For 7 films with (10-10) faces, I computed the minimum direct gap and surface energy with ABINIT 10.8.3 at the PBEsol level, and the results are collected in the following table.

| crystal | crystal structure | film | minimum direct gap (eV) | surface energy (J/m²) |
|---|---|---|---|---|
| LiBr(10-10) | wurtzite | 3.6 Å | 5.36 | 0.2 |
| LiAuF6(10-10) | R-3 | 4.3 Å | 0.35 | 0.5 |
| AlSb(10-10) | wurtzite | 11.3 Å | 1.02 | 0.5 |
| GaP(10-10) | wurtzite | 13.3 Å | 1.40 | 0.8 |
| Li3P(10-10) | P6_3/mmc | 14.6 Å | 0.42 | 1.5 |
| BP(10-10) | wurtzite | 11.0 Å | 1.40 | 1.7 |
| TiSiC2(10-10) | P6_3mc | 14.0 Å | 0.53 | 2.1 |

LiBr(10-10) has the largest minimum direct gap in the table, at 5.36 eV, while LiAuF6(10-10) has the smallest, at 0.35 eV. Sorting the crystals by minimum direct gap does not bring their surface energies into any recognizable pattern.